### A table of density of states near the Fermi level and mean nearest-neighbour distance for crystals of space group Fm-3m

For this table we took 6 crystals of space group Fm-3m and ran RPBE calculations in GPAW to get their density of states near the Fermi level and mean nearest-neighbour distance. The mean atomic mass column came from the formulas, not from the calculations.

```
crystal  DOS within 0.2 eV of the Fermi level (states/eV per atom)  mean nearest-neighbour distance (Å)  mean atomic mass (u)
In3Bi                                                         0.52                                 3.41                138.36
Fe3Si                                                         0.76                                 2.45                 48.91
Fe3Ge                                                         0.85                                 2.51                 60.04
AlFe3                                                         1.01                                 2.52                 48.63
GaFe3                                                         1.07                                 2.53                 59.31
LiPt7                                                         1.21                                 2.79                171.56
```

For mean nearest-neighbour distance, the range ran from 2.45 Å for Fe3Si up to 3.41 Å for In3Bi. When we lined up mean nearest-neighbour distance against mean atomic mass, the crystals with a larger mean nearest-neighbour distance mostly had a higher mean atomic mass too, though not in every case. Take In3Bi and LiPt7. In3Bi had a larger mean nearest-neighbour distance (3.41 Å vs. 2.79 Å) but a lower mean atomic mass (138.36 u vs. 171.56 u), which went against the trend.